For 12 crystals of four elements we tabulate the formation energy and density. These are computed results, obtained with PBE+D3 using CP2K. The column of mean atomic masses needs no calculation, since it comes straight from the formula.

| crystal | mean atomic mass (u) | formation energy (eV/atom) | density (g/cm³) |
|---|---|---|---|
| Zn2Cd2Te3S (Cm) | 96.30 | -0.573 | 5.5 |
| MgCuPCl (P4/mmm) | 38.57 | -0.392 | 3.6 |
| Zn3CdSeS3 (Amm2) | 60.46 | -0.802 | 4.6 |
| ZnHgTeSe (R3m) | 118.14 | -0.347 | 6.8 |
| Ba3SrHg2Bi4 (Cm) | 173.67 | -0.709 | 7.3 |
| MgZn3HgTe5 (R3m) | 105.90 | -0.430 | 5.6 |
| Al2In4Sb3N3 (P3m1) | 76.71 | 0.155 | 5.6 |
| Ga2InAs2P (P3m1) | 72.51 | -0.318 | 4.9 |
| GaInTeSe (R3m) | 97.78 | -0.408 | 5.3 |
| Ga2BSbAs2 (Cm) | 70.31 | -0.023 | 5.4 |
| Zn2Cd2SeS3 (Amm2) | 66.34 | -0.771 | 4.7 |
| Al3Ga3Sb4As2 (Pc) | 77.25 | -0.217 | 4.6 |

Across the table, the formation energy does not follow the density in any clear way.